Calculated bulk modulus, Poisson's ratio and Young's modulus for crystals that contain nitrogen

The following table contains calculated values: the bulk modulus, Poisson's ratio and Young's modulus of 9 crystals that contain nitrogen, obtained with PET-OMat-S in UPET. Calculations such as these say nothing about whether each crystal can be made, and some of the crystals exist only on paper.

```
crystal       structure  bulk modulus (GPa)  Poisson's ratio  Young's modulus (GPa)
Si2PbN4           I-42d                 173            0.299                  209.0
ScAl2GaN4           I-4                 166            0.295                  205.2
Y3Sc3InN7           R3m                 167            0.229                  270.8
HfZn4Si2GeN8         P1                 163            0.277                  218.0
ScIn3N4              Pm                 123            0.314                  137.5
Ta2SeSN2           P4mm                 185            0.322                  197.7
ZrHf3N4          I4/mmm                 251            0.272                  342.7
TaNbN2           Cmc2_1                 332            0.228                  543.1
Hf2Nb3N5           R-3m                 271            0.338                  262.9
```

The Young's modulus and the Poisson's ratio tend to move in opposite directions: where the Young's modulus is higher, the Poisson's ratio is usually lower. Hf2Nb3N5 and ScAl2GaN4 form an exception: with Young's modulus values of 262.9 GPa and 205.2 GPa, the Poisson's ratio of Hf2Nb3N5 (0.338) is higher than that of ScAl2GaN4 (0.295).